Calculated maximum shift of a host atom, gap between filled and empty levels, outward shift of the neighbours and defect formation energy of point defects in crystals that contain molybdenum

We calculated the maximum shift of a host atom, gap between filled and empty levels, outward shift of the neighbours and defect formation energy of 6 point defects in crystals that contain molybdenum with PBE in Quantum ESPRESSO and give the results in the table.

```
crystal     crystal structure                                      defect  max. shift of a host atom (Å)  gap between filled and empty levels (eV)  mean outward shift of neighbours (Å)  defect formation energy (eV)
MgMo2P2O10                 P1   P vacancy (site 1 of 2), cell of 29 atoms                          0.518                                      0.24                                   0.3                         1.730
WMoO6                    P4cc                 W vacancy, cell of 31 atoms                          0.207                                      0.00                                   0.1                        17.693
MoTeSe                      –  Te-on-Se antisite, sheet, cell of 36 atoms                          0.093                                      1.27                                   0.0                         0.561
MoS2                        –         Mo vacancy, sheet, cell of 35 atoms                          0.041                                      0.16                                   0.0                         4.554
W2MoSi6                  C222         Si-on-Mo antisite, cell of 36 atoms                          0.050                                      0.00                                   0.0                         4.657
Li2ZrMoO6                  R3         Mo-on-Zr antisite, cell of 40 atoms                          0.154                                      0.00                                  −0.1                         4.631
```

The defect formation energy and the gap between filled and empty levels tend to run against each other. A higher defect formation energy usually comes with a smaller gap between filled and empty levels. The highest defect formation energy in the set belongs to the W vacancy in WMoO6 at 17.693 eV, the lowest to the Te-on-Se antisite in MoTeSe at 0.561 eV.

All defects here are neutral. Their energies refer to atoms exchanged with the pure elements.